# Films that contain indium: electron affinity and ionisation energy

We ran PBEsol calculations in Quantum ESPRESSO 7.5 for 10 films that contain indium, and the table gives their electron affinity and ionisation energy.

| crystal | crystal structure | film | electron affinity (eV) | ionisation energy (eV) |
|---|---|---|---|---|
| In2CS(11-20) | P3m1 | 7.6 Å | 4.473 | 4.98 |
| Al2InAsP2(11-20) | P3m1 | 8.0 Å | 4.230 | 5.40 |
| GaIn3N4(010) | Cm | 8.6 Å | 4.895 | 5.45 |
| Ga2In2As3P(010) | Cm | 8.2 Å | 3.952 | 5.06 |
| Sc2Al3InN6(10-10) | P31m | 4.9 Å | 2.750 | 4.36 |
| AlIn3P4(11-20) | P3m1 | 10.2 Å | 3.928 | 5.39 |
| AlGa2In2As5(11-20) | R3m | 8.3 Å | 4.018 | 5.03 |
| Ga2In2SbAsN2(11-20) | – | 7 Å, Sb at the surface | 4.242 | 4.41 |
| AlInCu2O4(11-20) | P-3m1 | 6.1 Å | 4.177 | 4.72 |
| Al4Ga3In2N9(010) | – | 14 Å, In at the surface | 4.285 | 4.59 |

Sorting the crystals by electron affinity leaves the ionisation energies without a clear trend.